# Minimum optical phonon frequency, maximum zone-centre phonon frequency without LO shift and Drude plasma energy across crystals of space group Pm-3m

Listed here are 9 crystals of space group Pm-3m together with their minimum optical phonon frequency, maximum zone-centre phonon frequency without LO shift and Drude plasma energy, each obtained from a PBEsol calculation in the unnamed code.

```
crystal  min. optical phonon at Γ (cm⁻¹)  max. phonon at Γ, no LO shift (cm⁻¹)  Drude plasma energy (eV)
Y3MgN                                119                                   348                     2.634
Sc3CuO                               118                                   516                     2.693
Ti3InC                               169                                   662                     2.832
MgSc3O                               201                                   420                     2.852
Sr3MgO                                89                                   194                     2.891
Ti3CdN                               166                                   629                     2.896
V3CdN                                147                                   668                     3.471
Ba3ZnO                                18                                   153                     3.686
La3ScO                                85                                   320                     4.232
```

No crystal here exceeds V3CdN in maximum zone-centre phonon frequency without LO shift, and none falls below Ba3ZnO, whose value of 153 cm⁻¹ compares with 668 cm⁻¹ for V3CdN. The minimum optical phonon frequency and the maximum zone-centre phonon frequency without LO shift move largely in step, and a higher maximum zone-centre phonon frequency without LO shift is found mostly among the crystals whose minimum optical phonon frequency is higher.

Not every pair follows it, however. For MgSc3O the minimum optical phonon frequency is 201 cm⁻¹ and for V3CdN it is 147 cm⁻¹, so MgSc3O has the higher minimum optical phonon frequency, but its maximum zone-centre phonon frequency without LO shift of 420 cm⁻¹ is lower than the 668 cm⁻¹ found for V3CdN. Taking only the 5 crystals that contain oxygen, the maximum zone-centre phonon frequency without LO shift averages 321 cm⁻¹, whereas the others average 577 cm⁻¹.